The values of density of states near the Fermi level and net spin moment per atom shown here for 9 films that contain cobalt were obtained from calculations with AM05, run in SIESTA. All crystals were first relaxed with PBE, and the calculations were then performed on the relaxed structures.

```
crystal,crystal structure,film,DOS within 0.2 eV of the Fermi level (states/eV per atom),net moment per atom (μB)
Al6Co2Cu4Pt3(001),–,"13 Å, Co at the surface",0.7,0.10
Fe3Co2Sb10(001),–,"8 Å, Co at the surface",1.0,0.34
Fe2CoNi(110),P4/mmm,8.2 Å,0.8,2.00
FeCoPd(100),I4mm,7.0 Å,1.0,1.70
Fe2CoNi2(001),–,"13 Å, Co at the surface",1.0,1.69
Fe4Co(001),I4/mmm,21.4 Å,0.9,2.44
CoRh(11-20),R-3m,4.0 Å,1.8,1.32
Co3W(0001),P6_3/mmc,4.1 Å,1.2,0.48
CoPd3(111),Cu3Au type,4.5 Å,1.6,0.78
```

Within this set, there is no evident tendency linking net spin moment per atom with density of states near the Fermi level. Of all the entries, Fe4Co(001) reaches the largest net spin moment per atom and Al6Co2Cu4Pt3(001) the smallest, with 2.44 μB and 0.10 μB respectively.